Comparison of crystals that contain ruthenium by mean nearest-neighbour distance and formation energy

The 13 crystals that contain ruthenium in the table were treated with PBE in VASP, and their mean nearest-neighbour distance and formation energy are given as calculated.

| crystal | mean nearest-neighbour distance (Å) | formation energy (eV/atom) |
|---|---|---|
| TaNb2Ru9 (P4/mmm) | 2.75 | -0.156 |
| IrRu3 (P-6m2) | 2.66 | -0.029 |
| CaRuSO2 (P4/mmm) | 2.21 | -1.299 |
| Ru2ReSi (Heusler) | 2.62 | 0.146 |
| Ru3Mo2 (R-3m) | 2.74 | 0.142 |
| Li4Ru3MoP4 (Amm2) | 2.44 | -0.615 |
| NbCoRuMo (Pmmm) | 2.70 | -0.026 |
| NbRu3O8 (R-3) | 2.01 | -1.343 |
| RuGe (CsCl type) | 2.63 | -0.225 |
| CoAgRu2 (P6/mmm) | 2.51 | 1.132 |
| Ni2Ru2SiGe (P-6m2) | 2.43 | -0.272 |
| Ru5Mo (P-3m1) | 2.67 | 0.027 |
| LaYRu6B4 (P6/mmm) | 2.34 | -0.421 |

Ordered by formation energy, the crystals fall roughly into the same order of mean nearest-neighbour distance. The trend does not hold for CoAgRu2 relative to TaNb2Ru9. The formation energy is higher for CoAgRu2 (1.132 eV/atom) than for TaNb2Ru9 (-0.156 eV/atom), while the mean nearest-neighbour distance is smaller for CoAgRu2 (2.51 Å) than for TaNb2Ru9 (2.75 Å). At the top of the formation energy scale stands CoAgRu2 with 1.132 eV/atom, at the bottom NbRu3O8 with -1.343 eV/atom.